Listed below are 7 crystals of space group P3m1 together with their density of states near the Fermi level and Fermi velocity, as calculated with PBE+rVV10L using VASP. The structures were taken from an earlier relaxation with PBE+D3(BJ). The mean atomic mass follows from the chemical formula, so it does not depend on the calculations.

| crystal | DOS within 0.2 eV of the Fermi level (states/eV per atom) | mean atomic mass (u) | mean Fermi velocity (×10⁵ m/s) |
|---|---|---|---|
| HfTeS | 0.23 | 113 | 3.91 |
| TiSeS | 0.26 | 53 | 3.67 |
| TaAsF | 0.29 | 92 | 7.17 |
| TaSbF | 0.37 | 107 | 5.95 |
| TiTeSe | 0.42 | 85 | 3.90 |
| TaPF | 0.63 | 77 | 3.84 |
| TaNF | 0.83 | 71 | 2.23 |

- Among these crystals, TaAsF has the highest Fermi velocity, at 7.17 ×10⁵ m/s, and TaNF the lowest, at 2.23 ×10⁵ m/s.
- In general, a higher Fermi velocity goes with a higher mean atomic mass, although the trend is not strict.
- The comparison of TaAsF with HfTeS departs from the trend: the Fermi velocity is 7.17 ×10⁵ m/s for TaAsF and 3.91 ×10⁵ m/s for HfTeS, but the mean atomic mass is 92 u and 113 u, so TaAsF has the lower value.
- With a Fermi velocity of 3.91 ×10⁵ m/s for HfTeS and 3.90 ×10⁵ m/s for TiTeSe, the two crystals are almost equal in this respect. Their mean atomic mass, however, is 113 u and 85 u.